VASP 6.6.1 calculations with mBJ supplied the effective hole mass, minimum direct gap and effective electron mass of the 10 crystals of three elements tabulated below. The geometries used here come from an earlier relaxation with r2SCAN. The column of mean atomic masses is taken from the formulas and not from the calculations.

| crystal | hole mass (mₑ) | minimum direct gap (eV) | mean atomic mass (u) | electron mass (mₑ) |
|---|---|---|---|---|
| AlIn2N3 (Immm) | 0.62 | 2.5 | 50 | 0.2 |
| ZrSnO3 (P4mm) | 0.64 | 2.9 | 52 | 0.4 |
| GaInS2 (I222) | 0.60 | 0.6 | 62 | 0.4 |
| InAg7O4 (R-3m) | 0.41 | 1.1 | 78 | 0.4 |
| BiVO4 (Cmmm) | 0.24 | 0.5 | 54 | 0.7 |
| LiTaO3 (R-3c) | 2.22 | 4.8 | 47 | 0.8 |
| CaWSe4 (I4_1/a) | 1.14 | 0.9 | 90 | 0.9 |
| TaInO4 (Cmmm) | 2.25 | 4.1 | 60 | 1.0 |
| TaBiO4 (P-4m2) | 0.98 | 2.4 | 76 | 1.0 |
| Nb2Pb3O8 (C2) | 1.32 | 4.2 | 72 | 1.5 |

In most cases, a crystal whose effective hole mass is larger also has a larger minimum direct gap. Against the trend, CaWSe4 combines a larger effective hole mass than AlIn2N3 (1.14 mₑ versus 0.62 mₑ) with a smaller minimum direct gap (0.9 eV versus 2.5 eV). Between BiVO4, at 0.24 mₑ, and TaInO4, at 2.25 mₑ, lie all other effective hole masses of the table. Among the 3 crystals that contain tantalum, the effective hole mass averages 1.82 mₑ. The remaining crystals average 0.71 mₑ.